Formation energy and volume per atom across crystals that contain copper

The table lists the formation energy and volume per atom of 19 crystals that contain copper, calculated with PBE in the unnamed plane-wave code.

| crystal | formation energy (eV/atom) | volume per atom (Å³) |
|---|---|---|
| TaCuO3 (Cmcm) | -1.96 | 16.66 |
| Ca2CuI2Cl4 (I4/mmm) | -1.48 | 32.76 |
| FeCuC2O6 (R-3) | -1.14 | 9.81 |
| Zn4CdCuO6 (Cm) | -1.13 | 12.94 |
| ScCuS2 (Pmn2_1) | -1.12 | 21.08 |
| GaCuO2 (P3m1) | -1.01 | 12.53 |
| Cu2GeSnO4 (P-3m1) | -0.80 | 14.45 |
| LiMn4CuS8 (F-43m) | -0.68 | 16.62 |
| Al5Ni3Cu2 (C2/m) | -0.46 | 13.36 |
| CuO (wurtzite) | -0.41 | 11.55 |
| CoCuSi4 (R-3m) | -0.16 | 13.77 |
| CuAuSn2 (P-3m1) | -0.12 | 21.47 |
| NiCu2Se3 (P-6m2) | -0.09 | 19.93 |
| BaCu (P6_3/mmc) | -0.08 | 36.13 |
| Al4CuAg (Cmme) | -0.05 | 16.45 |
| NiCuAg4Sn2 (Pmm2) | 0.05 | 17.52 |
| CuAu3I4 (R-3m) | 0.07 | 26.60 |
| Ni2CuPb (P3m1) | 0.20 | 14.36 |
| InCu6Sn (Pmm2) | 0.26 | 15.58 |

No clear link between formation energy and volume per atom appears in these data.